The table below lists the Poisson's ratio and estimated Vickers hardness of 16 crystals that contain arsenic, all calculated with PBEsol in the unnamed code.

| crystal | structure | Poisson's ratio | estimated Vickers hardness (GPa) |
|---|---|---|---|
| Ga3InSb2As2 | P3m1 | 0.2675 | 4.6 |
| Ga6SbAs5 | P3m1 | 0.2521 | 5.8 |
| B3Sb2As | P3m1 | 0.1683 | 14.7 |
| AlGa3In2As6 | P3m1 | 0.2740 | 5.0 |
| Al2Ga4As5P | C222 | 0.2518 | 6.5 |
| GaAlAs2 | R3m | 0.2562 | 6.2 |
| Ga2InAs3 | I-4m2 | 0.2646 | 5.3 |
| Ga5AsP4 | Cm | 0.2415 | 7.7 |
| Ga7Sb3As4 | R3m | 0.2560 | 5.2 |
| AlB3As2P2 | Fmm2 | 0.2004 | 14.3 |
| Al5As2P3 | I-4m2 | 0.2735 | 6.5 |
| Ga2AsP | Pmn2_1 | 0.2447 | 7.1 |
| Al2Ga2Sb3As | Cm | 0.2602 | 4.9 |
| In4AsP3 | P3m1 | 0.2954 | 4.6 |
| Al2GaB2As5 | Imm2 | 0.2454 | 8.4 |
| GaInAsP | Pmm2 | 0.2722 | 5.5 |

The table showed a tendency for the Poisson's ratio to be lower in crystals whose estimated Vickers hardness was higher. Al5As2P3 and Ga7Sb3As4 were one exception. Although Al5As2P3 had the higher estimated Vickers hardness (6.5 GPa, against 5.2 GPa for Ga7Sb3As4), its Poisson's ratio of 0.2735 was higher than the 0.2560 of Ga7Sb3As4. Mean estimated Vickers hardness: 12.5 GPa for the 3 crystals that contain boron, 5.8 GPa for the others.